Calculated density, maximum zone-centre phonon frequency without LO shift and Debye temperature for crystals that contain magnesium

For 13 crystals that contain magnesium, we calculated the density, maximum zone-centre phonon frequency without LO shift and Debye temperature with PET-OMAD-S+D3(BJ), using UPET 0.3.1. The results are given below.

| crystal | structure | density (g/cm³) | max. phonon at Γ, no LO shift (cm⁻¹) | elastic Debye temperature (K) |
|---|---|---|---|---|
| MgZnW2O8 | P2 | 7.527 | 898.6 | 433.7 |
| Mg2SiSnN4 | I-4 | 4.353 | 773.4 | 556.1 |
| MgBeHgS3 | P3m1 | 4.611 | 613.9 | 259.8 |
| Mg3Bi2S2Cl8 | C2/m | 4.036 | 471.7 | 220.9 |
| Mg2SiSe4 | spinel | 4.394 | 406.2 | 340.7 |
| MgZn5S6 | Pmm2 | 3.921 | 387.3 | 339.5 |
| MgZn2CdS4 | Pm | 3.962 | 380.9 | 291.0 |
| Mg6TeSe3S2 | P3m1 | 3.168 | 377.5 | 227.6 |
| MgZn2SeS2 | I-4m2 | 3.985 | 376.1 | 303.4 |
| Mg2Cd3Hg3S8 | P222 | 5.465 | 375.1 | 197.4 |
| Mg3Te2S | P3m1 | 3.521 | 365.3 | 201.3 |
| MgZn2CdSe4 | Pm | 5.069 | 308.0 | 226.4 |
| MgZn2CdTe4 | Pm | 5.446 | 282.2 | 191.6 |

A higher maximum zone-centre phonon frequency without LO shift is, in most cases, accompanied by a higher Debye temperature. The trend does not hold for Mg3Bi2S2Cl8 and MgZn2SeS2. Although the maximum zone-centre phonon frequency without LO shift of Mg3Bi2S2Cl8 is higher (471.7 cm⁻¹ compared with 376.1 cm⁻¹), its Debye temperature is lower, at 220.9 K against 303.4 K. For the 4 crystals that contain cadmium, the mean maximum zone-centre phonon frequency without LO shift is 336.6 cm⁻¹. The remaining crystals average 518.9 cm⁻¹. Going down the group (MgZn2CdS4 380.9 cm⁻¹, MgZn2CdSe4 308.0 cm⁻¹, MgZn2CdTe4 282.2 cm⁻¹), the maximum zone-centre phonon frequency without LO shift decreases at every step. The maximum zone-centre phonon frequency without LO shift spans from 282.2 cm⁻¹ for MgZn2CdTe4 to 898.6 cm⁻¹ for MgZnW2O8.